**Films that contain carbon: minimum direct gap and ionisation energy**

The table collects r2SCAN results from GPAW 26.7.0 for the minimum direct gap and ionisation energy of 13 films that contain carbon.

| crystal | crystal structure | film | minimum direct gap (eV) | ionisation energy (eV) |
|---|---|---|---|---|
| NaCNO(11-20) | R3m | 6.9 Å | 5.263 | 6.514 |
| BaCSNCl(010) | P2_1/m | 4.6 Å | 4.654 | 6.687 |
| SiC(10-10) | P6_3mc | 5.3 Å, H-capped | 3.607 | 5.293 |
| MgC2(001) | I4/mmm | 8.4 Å | 3.101 | 7.052 |
| CaC2(110) | I4/mmm | 10.8 Å | 2.135 | 5.168 |
| SnC(110) | zinc blende | 9.0 Å, H-capped | 2.106 | 4.632 |
| MgAl2C2(10-11) | P-3m1 | 7.9 Å | 1.948 | 3.634 |
| Si2GeSnC2(11-20) | P3m1 | 3.5 Å | 1.161 | 5.218 |
| LiBC(11-20) | P6_3/mmc | 5.5 Å | 1.068 | 4.241 |
| Si3Ge4C(11-20) | P3m1 | 3.7 Å | 1.016 | 5.026 |
| K2PtC2(11-20) | P-3m1 | 7.6 Å | 0.470 | 2.651 |
| ZrSiC2(10-10) | P6_3mc | 14.2 Å | 0.397 | 3.084 |
| HfSiC2(11-20) | R3m | 5.0 Å | 0.224 | 3.768 |

The highest ionisation energy belongs to MgC2(001), with 7.052 eV. At the other end, the ionisation energy of K2PtC2(11-20) is lowest, with 2.651 eV. The ionisation energy and the minimum direct gap follow a common tendency, with a higher ionisation energy generally going with a larger minimum direct gap. Si3Ge4C(11-20) departs from this trend: its ionisation energy is higher than that of MgAl2C2(10-11) (5.026 eV against 3.634 eV), yet its minimum direct gap is smaller (1.016 eV against 1.948 eV).